### Values of minimum direct gap, electron affinity and mean nearest-neighbour distance calculated for films with (10-10) faces

Below are the minimum direct gap, electron affinity and mean nearest-neighbour distance of 7 films with (10-10) faces, obtained from PBEsol calculations in GPAW.

| crystal | crystal structure | film | minimum direct gap (eV) | electron affinity (eV) | mean nearest-neighbour distance (Å) |
|---|---|---|---|---|---|
| GaF3(10-10) | R-3c | 5.7 Å | 3.7 | 6.06 | 1.8271 |
| LiYSi(10-10) | P-62m | 6.0 Å | 0.4 | 2.77 | 2.7038 |
| LiGaS2(10-10) | P-3m1 | 15.3 Å | 1.5 | 4.95 | 2.4637 |
| CuI(10-10) | wurtzite | 10.9 Å | 1.5 | 3.13 | 2.5351 |
| AlP(10-10) | wurtzite | 6.7 Å | 2.0 | 4.04 | 2.3074 |
| HgTe(10-10) | wurtzite | 16.0 Å | 0.2 | 4.62 | 2.7838 |
| Pb3SeS2(10-10) | P-3m1 | 14.6 Å | 0.7 | 4.10 | 2.8006 |

Crystals with a larger minimum direct gap tend to have a smaller mean nearest-neighbour distance. One departure from this trend concerns Pb3SeS2(10-10) and LiYSi(10-10). Although the minimum direct gap of Pb3SeS2(10-10) is larger (0.7 eV versus 0.4 eV), its mean nearest-neighbour distance is larger (2.8006 Å versus 2.7038 Å).